**Films with (001) faces, band gap and ionisation energy**

For 10 films with (001) faces I calculated the band gap and ionisation energy with HSE06, using VASP. The results are in the table below. The crystal structures were relaxed with PBEsol before these calculations.

| crystal | crystal structure | film | band gap (eV) | ionisation energy (eV) |
|---|---|---|---|---|
| NaBH4(001) | P4_2/nmc | 5.8 Å | 6.9 | 7.71 |
| KF(001) | rock salt | 21.3 Å | 6.7 | 7.56 |
| HfO2(001) | rutile | 9.6 Å | 5.4 | 7.17 |
| ZrTiO4(001) | P2/c | 10.2 Å | 3.9 | 7.10 |
| CaBr2(001) | Pnnm | 6.5 Å | 5.2 | 7.04 |
| LiGaO2(001) | I4_1/amd | 10.7 Å | 3.2 | 6.75 |
| Si(001) | diamond | 9.5 Å, H-capped | 2.0 | 5.52 |
| CaTe(001) | rock salt | 15.7 Å | 2.5 | 5.08 |
| Os3Te2Se4(001) | – | 9 Å, Te at the surface | 0.8 | 5.01 |
| PbSe(001) | rock salt | 9.3 Å | 1.2 | 4.68 |

Where the ionisation energy is higher, the band gap is usually larger too. One case against the trend: for ZrTiO4(001) the ionisation energy is 7.10 eV and the band gap is 3.9 eV, for CaBr2(001) the ionisation energy is 7.04 eV and the band gap is 5.2 eV. The higher ionisation energy here comes with the smaller band gap. The largest band gap in the table belongs to NaBH4(001) (6.9 eV), the smallest to Os3Te2Se4(001) (0.8 eV).